The following table summarizes the mean nearest-neighbour distance, density, maximum atomic spin moment and formation energy of 7 crystals of space group Pnma, as calculated with VASP 6.6.1 at the PBE level.

| crystal | mean nearest-neighbour distance (Å) | density (g/cm³) | max. spin moment of an atom (μB) | formation energy (eV/atom) |
|---|---|---|---|---|
| MnP | 2.262 | 6.0 | 1.5 | -0.649 |
| MnCoP | 2.258 | 7.1 | 2.8 | -0.661 |
| TiCoSi | 2.393 | 5.7 | 0.0 | -0.814 |
| CdCoO3 | 1.983 | 7.0 | 1.0 | -0.835 |
| BiFeO3 | 2.050 | 8.6 | 3.3 | -1.171 |
| ScNiP | 2.445 | 5.3 | 0.0 | -1.216 |
| MgRuO3 | 1.992 | 5.6 | 0.1 | -1.618 |

A tendency for the density to be higher in crystals whose maximum atomic spin moment is larger can be seen in the table. A deviation is observed for MnP compared with CdCoO3. Its maximum atomic spin moment is larger (1.5 μB against 1.0 μB), but its density (6.0 g/cm³) is lower than that of CdCoO3 (7.0 g/cm³).